This file covers 10 crystals that contain nitrogen. Their Poisson's ratio, Debye temperature and volume per atom are results of calculations with PET-OMAD-S in UPET, not measured values.

| crystal | Poisson's ratio | elastic Debye temperature (K) | volume per atom (Å³) |
|---|---|---|---|
| Al5GaN6 (P4/mmm) | 0.19 | 1052.31 | 8.487 |
| ZrNb2MoN4 (P-3m1) | 0.26 | 668.12 | 10.774 |
| Al2GaP2N (Imm2) | 0.27 | 525.78 | 16.712 |
| Al6As5N (P31m) | 0.28 | 403.66 | 20.129 |
| ZrTiNbN3 (P3m1) | 0.29 | 645.78 | 10.519 |
| Ti4MoN5 (R-3m) | 0.29 | 732.61 | 9.387 |
| Al3P2N (Cmc2_1) | 0.29 | 585.20 | 16.305 |
| LiCSN (R3m) | 0.30 | 288.03 | 20.227 |
| Sc2AlN3 (Cmc2_1) | 0.31 | 647.12 | 12.080 |
| ZrSi4GeN8 (Pm) | 0.36 | 575.56 | 11.854 |

As a tendency, the volume per atom is smaller for crystals whose Debye temperature is higher. ZrNb2MoN4 and ZrTiNbN3 run against the tendency: with a Debye temperature of 668.12 K against 645.78 K, ZrNb2MoN4 has the higher Debye temperature, whereas its volume per atom, 10.774 Å³ against 10.519 Å³, is larger. Of the crystals listed, LiCSN has the largest volume per atom (20.227 Å³) and Al5GaN6 the smallest (8.487 Å³).